# Calculated maximum shift of a host atom, defect formation energy and outward shift of the neighbours of point defects in crystals that contain chlorine

The following values are calculated, not measured: maximum shift of a host atom, defect formation energy and outward shift of the neighbours for 11 point defects in crystals that contain chlorine, obtained with PBE in GPAW.

```
crystal   crystal structure                                                                  defect  max. shift of a host atom (Å)  defect formation energy (eV)  mean outward shift of neighbours (Å)
Na2BrCl                R-3m                                            Cl vacancy, cell of 27 atoms                           0.03                         4.438                                  0.03
Cs3RbCl4               Cmmm                       Rb-on-Cs antisite (site 2 of 2), cell of 32 atoms                           0.05                         0.089                                 -0.05
Li2ReCl6                  –                                     Li vacancy, sheet, cell of 35 atoms                           0.06                         3.323                                  0.05
ZnGeCl6                   –                                     Zn vacancy, sheet, cell of 31 atoms                           0.08                         5.193                                  0.04
Li4BrCl3               Cmmm                                            Br vacancy, cell of 31 atoms                           0.14                         4.004                                 -0.11
Tl3Br2Cl              P-6m2  Cl vacancy, −2.4% biaxial strain in the (0001) plane, cell of 23 atoms                           0.15                         3.077                                 -0.08
Li5PCl2                P2/m                              Li vacancy (site 1 of 5), cell of 31 atoms                           0.34                         1.911                                 -0.10
CsKTeCl6              F-43m                                            Cl vacancy, cell of 35 atoms                           0.50                         1.787                                 -0.31
Na3BrCl2              P-6m2                             Na vacancy (next to 6 Cl), cell of 23 atoms                           0.54                         4.081                                  0.14
BaCl2                  Pnma                                            Ba vacancy, cell of 23 atoms                           0.70                         9.642                                  0.11
ZrBrCl               P4/nmm                                            Cl vacancy, cell of 23 atoms                           0.82                         0.304                                 -0.81
```

- The defect formation energy and the outward shift of the neighbours broadly rise together. Crystals with a higher defect formation energy mostly also have a larger outward shift of the neighbours.
- One departure from the trend: the Br vacancy in Li4BrCl3 has a higher defect formation energy than the Rb-on-Cs antisite in Cs3RbCl4 (4.004 eV versus 0.089 eV), while its outward shift of the neighbours is smaller (-0.11 Å versus -0.05 Å).
- The highest defect formation energy in the table belongs to the Ba vacancy in BaCl2 (9.642 eV), and the lowest to the Rb-on-Cs antisite in Cs3RbCl4 (0.089 eV).

The defect energies are for neutral defects, with atoms exchanged against the pure elements.